The maximum atomic spin moments of 13 crystals that contain cobalt were computed with PBE+rVV10L in VASP. The table collects the results. We took the structures from earlier relaxations with PBE. The mean atomic mass follows directly from the formula and was not calculated. Some of these crystals exist only on paper. The calculations do not show whether all of them can be made.

| crystal | mean atomic mass (u) | max. spin moment of an atom (μB) |
|---|---|---|
| FeCoO3 (R-3) | 33 | 3.3 |
| AlGaCo2Ag2O6 (Pmm2) | 44 | 2.5 |
| ScCo2 (cubic Laves) | 54 | 1.1 |
| Ti2TaNbCo8 (P3m1) | 70 | 0.8 |
| GaCoAgO3 (Pmn2_1) | 47 | 2.5 |
| Fe3CoB2 (Fmm2) | 41 | 2.0 |
| CoCu (R-3m) | 61 | 1.6 |
| FeCo (CsCl type) | 57 | 2.8 |
| TiNb3Co8 (P-4m2) | 67 | 0.4 |
| FeCo (R-3m) | 57 | 2.5 |
| Ti2TaCo8W (P3m1) | 78 | 0.9 |
| AlFeCo2 (Heusler) | 50 | 2.7 |
| Ti2TaCo8Mo (P3m1) | 70 | 1.0 |

There is a tendency for the mean atomic mass to decrease as the maximum atomic spin moment increases. An exception is FeCo (CsCl type). Its maximum atomic spin moment is larger than that of Fe3CoB2 (2.8 μB against 2.0 μB), but its mean atomic mass is higher: 57 u against 41 u. The maximum atomic spin moment is largest for FeCoO3 and smallest for TiNb3Co8. The 4 crystals that contain titanium have a mean maximum atomic spin moment of 0.8 μB. The others have a mean of 2.3 μB.